**Band gap, transverse speed of sound and elastic constant C11 of crystals that contain silicon**

Here I have collected band gap, transverse speed of sound and elastic constant C11 for 13 crystals that contain silicon. All values were calculated with GFN1-xTB, using tblite 0.8.0.

```
crystal,structure,band gap (eV),transverse speed of sound (km/s),C11 (GPa)
SiC7,P-43m,4.6,9.2,677.3
Si4SnC5,I-4,2.0,5.4,326.7
HfSi5N8,R-3m,1.5,5.3,435.3
Si5PbN8,R-3m,1.8,5.3,422.1
HfSi4GeN8,R3m,1.8,4.9,403.8
TaSi5C6,P3m1,0.0,4.7,349.9
HfSi5N8,F-43m,2.4,4.5,335.4
Si4Ge2PbC3,I-4m2,0.0,3.6,229.3
ZrSi4GeN8,I-4,2.1,3.5,231.4
Si4Ge5Sn,I-4,0.4,3.0,118.4
Si3Ge3SnC,P3m1,0.0,2.8,136.9
SiGe7,P3m1,0.0,2.7,120.8
TaSi3Ge3C,P3m1,0.0,2.6,143.4
```

The transverse speed of sound is highest for SiC7, with 9.2 km/s, and lowest for TaSi3Ge3C, with 2.6 km/s. Crystals with a higher elastic constant C11 tend to have a higher transverse speed of sound as well, though not in every case. Compare HfSi4GeN8 and Si4SnC5: elastic constant C11 403.8 GPa and 326.7 GPa, transverse speed of sound 4.9 km/s and 5.4 km/s. Here the crystal with the higher elastic constant C11 has the lower transverse speed of sound, against the trend.